## Computed mean nearest-neighbour distance, density and formation energy for crystals that contain zirconium

Using UPET 0.3.1 with PET-MAD-S 1.6+D3(BJ), the mean nearest-neighbour distance, density and formation energy were computed for 7 crystals that contain zirconium. The table below summarises the results. The mean atomic mass was determined from the chemical formula and not from the calculations.

```
crystal        structure  mean nearest-neighbour distance (Å)  mean atomic mass (u)  density (g/cm³)  formation energy (eV/atom)
ZrPtSi      half-Heusler                                2.634                   105             9.28                      -1.116
ZrHf3Se7S             Cm                                2.626                   101             6.73                      -1.598
ZrSeS               C2/m                                2.605                    67             4.63                      -1.733
ZrHf2Se4S2            Cm                                2.599                    92             6.27                      -1.667
Zr2Br7Cl              P1                                2.534                    78             4.08                      -1.864
ZrS2              P2_1/c                                2.532                    52             4.19                      -1.846
ZrTiCl8               P2                                2.324                    42             2.69                      -2.017
```

The order of the crystals by formation energy matched their order by density without exception. Of the crystals in the table, ZrPtSi had the highest formation energy, at -1.116 eV/atom, and ZrTiCl8 the lowest, at -2.017 eV/atom.